**Results for crystals of space group R3m: elastic constant C44, elastic constant C33, Poisson's ratio and minimum direct gap**

We calculated the elastic constant C44, elastic constant C33, Poisson's ratio and minimum direct gap of 13 crystals of space group R3m with PBE. The runs were done in GPAW. The table below collects the results.

| crystal | C44 (GPa) | C33 (GPa) | Poisson's ratio | minimum direct gap (eV) |
|---|---|---|---|---|
| YScN2 | 27 | 211 | 0.3715 | 2.239 |
| MgCdS2 | 16 | 90 | 0.3447 | 1.855 |
| ScInN2 | 36 | 221 | 0.3425 | 1.297 |
| ZnHgS2 | 20 | 111 | 0.3350 | 0.399 |
| AlAsO3 | 25 | 165 | 0.3127 | 4.516 |
| Al2AsP | 38 | 149 | 0.2577 | 2.095 |
| GeSnS2 | 26 | 34 | 0.2560 | 0.347 |
| NaScTeS | 21 | 65 | 0.2436 | 1.222 |
| Ga2AsP | 39 | 145 | 0.2397 | 0.674 |
| GeSnTeSe | 25 | 36 | 0.2296 | 0.421 |
| GeSe | 29 | 36 | 0.2191 | 0.477 |
| GeS | 36 | 35 | 0.2073 | 0.485 |
| GeTe | 26 | 37 | 0.2029 | 0.743 |

Among these crystals, the elastic constant C33 is highest for ScInN2 (221 GPa). It is lowest for GeSnS2 (34 GPa). In most cases, the crystals with a higher elastic constant C33 also have a larger minimum direct gap. The trend does not hold for ZnHgS2 and GeS. ZnHgS2 has an elastic constant C33 of 111 GPa, which is higher than the 35 GPa of GeS. Its minimum direct gap of 0.399 eV is still smaller than the 0.485 eV of GeS. For the 5 crystals that contain germanium, the elastic constant C33 averages 36 GPa. For the others, it averages 145 GPa.